## Point defects in crystals that contain zirconium: calculated maximum shift of a host atom and defect formation energy

Calculated maximum shift of a host atom and defect formation energy are given below for 12 point defects in crystals that contain zirconium. All values were obtained with MACE-MPA-0 using MACE.

```
crystal,crystal structure,defect,max. shift of a host atom (Å),defect formation energy (eV)
Zr3HfCN3,R3m,"Zr-on-Hf antisite, cell of 32 atoms",0.053,0.184
Zr6CN5,P-3m1,"N vacancy (site 3 of 3), cell of 35 atoms",0.066,2.927
ZrHf3,Pmm2,"Hf vacancy (site 3 of 3), cell of 31 atoms",0.070,2.427
ZrW2,cubic Laves,"Zr-on-W antisite, cell of 24 atoms",0.072,1.699
ZrFe4P2,P4_2/mnm,"P vacancy, cell of 27 atoms",0.097,3.486
ZrTi2GeO8,Cm,"O vacancy (site 3 of 8), cell of 35 atoms",0.160,4.921
ZrPtSi2,Pmn2_1,"Si vacancy (next to 4 Pt, 3 Si and 3 Zr), cell of 31 atoms",0.184,0.044
Zr3TiO8,I-42m,"Li interstitial, cell of 25 atoms",0.188,0.114
ZrTi3O8,P2,"O vacancy (site 1 of 4), cell of 23 atoms",0.189,5.291
ZrHf2TiO8,Pm,"Li interstitial, cell of 25 atoms",0.239,-1.956
Zr2Hf3N5,R-3m,"N interstitial, cell of 31 atoms",0.312,2.769
ZrHf2NbO8,Amm2,"O vacancy (site 5 of 6), cell of 23 atoms",0.367,6.006
```

No clear trend links the defect formation energy to the maximum shift of a host atom among these crystals. Averaged over the 5 crystals that contain oxygen, the maximum shift of a host atom is 0.229 Å, compared with 0.122 Å for the others. A similar maximum shift of a host atom does not guarantee a similar defect formation energy: the Li interstitial in Zr3TiO8 and the O vacancy in ZrTi3O8 have a maximum shift of a host atom of 0.188 Å and 0.189 Å, but a defect formation energy of 0.114 eV and 5.291 eV. The maximum shift of a host atom ranges from 0.053 Å for the Zr-on-Hf antisite in Zr3HfCN3 to 0.367 Å for the O vacancy in ZrHf2NbO8.

Only neutral defects are considered, and the pure elements serve as the source and sink of atoms for their energies.